Calculated formation energy, volume per atom and minimum direct gap of crystals that contain titanium

Calculations with PBE in CP2K give the formation energy, volume per atom and minimum direct gap for each of the 11 crystals that contain titanium in the table.

```
crystal,formation energy (eV/atom),volume per atom (Å³),minimum direct gap (eV)
HfTiO4 (P2_1),-3.2848,10.76,2.59
HfTiO4 (I4_1md),-3.2883,11.56,2.40
LaTiAlSnO6 (F-43m),-2.6871,11.71,2.24
Na2TiMoO6 (R3),-2.2956,11.82,2.03
KLaTi2O6 (P4/mmm),-3.0286,12.22,2.01
Ti3Bi4O12 (I4/mmm),-2.0311,13.04,2.23
KLaZrTiO6 (P2/m),-3.0623,13.30,2.44
HfTiPb2O6 (P4/m),-2.4448,13.38,2.18
Ti2SnPb3O9 (Pmm2),-1.9220,14.78,1.83
TiPbSO2 (P4/mmm),-1.7172,15.84,0.24
Ti2Pt2SiGe (P-4m2),-0.9193,17.54,0.91
```

The minimum direct gap ranges from 0.24 eV for TiPbSO2 to 2.59 eV for HfTiO4 (P2_1). There is a general trend in the table. When the formation energy is higher, the minimum direct gap is in most cases smaller. Not every pair follows the tendency. Ti3Bi4O12 has the higher formation energy (-2.0311 eV/atom, compared with -3.0286 eV/atom for KLaTi2O6), yet its minimum direct gap is larger (2.23 eV, compared with 2.01 eV).